This table covers 10 films that contain aluminium. It shows electron affinity and ionisation energy. These were computed with PBE+D3(BJ), using CP2K 2026.2. These calculations start from structures relaxed with LDA.

```
crystal           crystal structure                    film  electron affinity (eV)  ionisation energy (eV)
LuAl3O6(0001)                     –  9 Å, Lu at the surface                   0.590                    1.80
Al2O3(0001)                       –  9 Å, Al at the surface                   1.402                    6.35
Al3GaO6(0001)                     –  9 Å, Ga at the surface                   2.197                    6.23
Al3InO6(0001)                     –  9 Å, In at the surface                   2.327                    4.32
AlN(110)                zinc blende                  18.5 Å                   2.714                    5.55
La2AlGaO6(11-20)                R-3                   8.1 Å                   2.857                    6.20
NaAlSi(100)                       –  8 Å, Al at the surface                   3.224                    3.31
GaAlAs2(010)                     Cm                   7.9 Å                   3.609                    5.22
Al4C3(11-20)                   R-3m                   8.3 Å                   3.693                    4.63
Al3GaSbAs3(010)                  Cm                   6.1 Å                   5.033                    5.16
```

Al3GaSbAs3(010) has the largest electron affinity, at 5.033 eV. LuAl3O6(0001) has the smallest, at 0.590 eV. Knowing the electron affinity of a crystal here does not help to guess its ionisation energy.